**Volume per atom, maximum zone-centre phonon frequency without LO shift and minimum optical phonon frequency of crystals of four elements**

Listed here are 20 crystals of four elements together with their volume per atom, maximum zone-centre phonon frequency without LO shift and minimum optical phonon frequency. The calculations used PET-MAD-S 1.6 as implemented in UPET.

```json
[
  {"crystal": "CdSn2Pb2Te5 (P4mm)", "volume per atom (Å³)": 32.011, "max. phonon at Γ, no LO shift (cm⁻¹)": 134.2, "min. optical phonon at Γ (cm⁻¹)": -42},
  {"crystal": "LuNbN2F2 (P-4m2)", "volume per atom (Å³)": 11.885, "max. phonon at Γ, no LO shift (cm⁻¹)": 596.5, "min. optical phonon at Γ (cm⁻¹)": 51},
  {"crystal": "Ga2Ag2Te3Se (Fmm2)", "volume per atom (Å³)": 25.445, "max. phonon at Γ, no LO shift (cm⁻¹)": 258.7, "min. optical phonon at Γ (cm⁻¹)": -56},
  {"crystal": "ZrTi2MoC4 (P2/m)", "volume per atom (Å³)": 10.876, "max. phonon at Γ, no LO shift (cm⁻¹)": 727.3, "min. optical phonon at Γ (cm⁻¹)": 50},
  {"crystal": "CaLiAlF6 (P312)", "volume per atom (Å³)": 11.577, "max. phonon at Γ, no LO shift (cm⁻¹)": 577.0, "min. optical phonon at Γ (cm⁻¹)": 134},
  {"crystal": "NbAuGeC (R3m)", "volume per atom (Å³)": 17.842, "max. phonon at Γ, no LO shift (cm⁻¹)": 604.5, "min. optical phonon at Γ (cm⁻¹)": 54},
  {"crystal": "GaAuAsP (Pm)", "volume per atom (Å³)": 21.854, "max. phonon at Γ, no LO shift (cm⁻¹)": 362.4, "min. optical phonon at Γ (cm⁻¹)": 35},
  {"crystal": "ZnPbSeS (R3m)", "volume per atom (Å³)": 28.303, "max. phonon at Γ, no LO shift (cm⁻¹)": 298.1, "min. optical phonon at Γ (cm⁻¹)": 32},
  {"crystal": "AlPd2Ir2As (P4mm)", "volume per atom (Å³)": 15.615, "max. phonon at Γ, no LO shift (cm⁻¹)": 424.6, "min. optical phonon at Γ (cm⁻¹)": 52},
  {"crystal": "In5SbAs2P2 (I-4m2)", "volume per atom (Å³)": 28.508, "max. phonon at Γ, no LO shift (cm⁻¹)": 308.3, "min. optical phonon at Γ (cm⁻¹)": 40},
  {"crystal": "GaIn2SbAs2 (I4mm)", "volume per atom (Å³)": 23.537, "max. phonon at Γ, no LO shift (cm⁻¹)": 178.0, "min. optical phonon at Γ (cm⁻¹)": -98},
  {"crystal": "TaNb2VN4 (P3m1)", "volume per atom (Å³)": 10.333, "max. phonon at Γ, no LO shift (cm⁻¹)": 716.3, "min. optical phonon at Γ (cm⁻¹)": 114},
  {"crystal": "MgCu7Se2S6 (P3m1)", "volume per atom (Å³)": 18.523, "max. phonon at Γ, no LO shift (cm⁻¹)": 375.5, "min. optical phonon at Γ (cm⁻¹)": 23},
  {"crystal": "Y3ScGa2N6 (Cm)", "volume per atom (Å³)": 14.963, "max. phonon at Γ, no LO shift (cm⁻¹)": 725.6, "min. optical phonon at Γ (cm⁻¹)": 102},
  {"crystal": "Ti2V2Si3Ge (Pmm2)", "volume per atom (Å³)": 14.240, "max. phonon at Γ, no LO shift (cm⁻¹)": 432.2, "min. optical phonon at Γ (cm⁻¹)": 107},
  {"crystal": "AlAgSeS (R3m)", "volume per atom (Å³)": 23.385, "max. phonon at Γ, no LO shift (cm⁻¹)": 541.2, "min. optical phonon at Γ (cm⁻¹)": 46},
  {"crystal": "TaNbMoSi6 (P2)", "volume per atom (Å³)": 13.961, "max. phonon at Γ, no LO shift (cm⁻¹)": 409.9, "min. optical phonon at Γ (cm⁻¹)": 155},
  {"crystal": "Cu2ZnSnSe4 (I-42m)", "volume per atom (Å³)": 23.183, "max. phonon at Γ, no LO shift (cm⁻¹)": 215.5, "min. optical phonon at Γ (cm⁻¹)": 61},
  {"crystal": "Li2VAgO4 (P-6m2)", "volume per atom (Å³)": 12.209, "max. phonon at Γ, no LO shift (cm⁻¹)": 791.0, "min. optical phonon at Γ (cm⁻¹)": -139},
  {"crystal": "AlCdS2F (P4/mmm)", "volume per atom (Å³)": 16.171, "max. phonon at Γ, no LO shift (cm⁻¹)": 626.0, "min. optical phonon at Γ (cm⁻¹)": -185}
]
```

Crystals with a higher maximum zone-centre phonon frequency without LO shift mostly have a smaller volume per atom. Compare NbAuGeC with TaNbMoSi6. NbAuGeC has the higher maximum zone-centre phonon frequency without LO shift, 604.5 cm⁻¹ against 409.9 cm⁻¹, and still its volume per atom of 17.842 Å³ is larger than the 13.961 Å³ of TaNbMoSi6. The tendency also fails for Y3ScGa2N6 and CaLiAlF6. Although Y3ScGa2N6 has the higher maximum zone-centre phonon frequency without LO shift of the two (725.6 cm⁻¹ versus 577.0 cm⁻¹), its volume per atom is larger: 14.963 Å³ against 11.577 Å³. A mean volume per atom of 12.261 Å³ holds for the 3 crystals that contain vanadium, against 19.861 Å³ for the rest. At the top of the range in volume per atom stands CdSn2Pb2Te5 with 32.011 Å³. At the bottom stands TaNb2VN4 with 10.333 Å³. In the table, phonon frequencies below zero are imaginary frequencies written as negative numbers. Where they appear, the structure is not stable as given.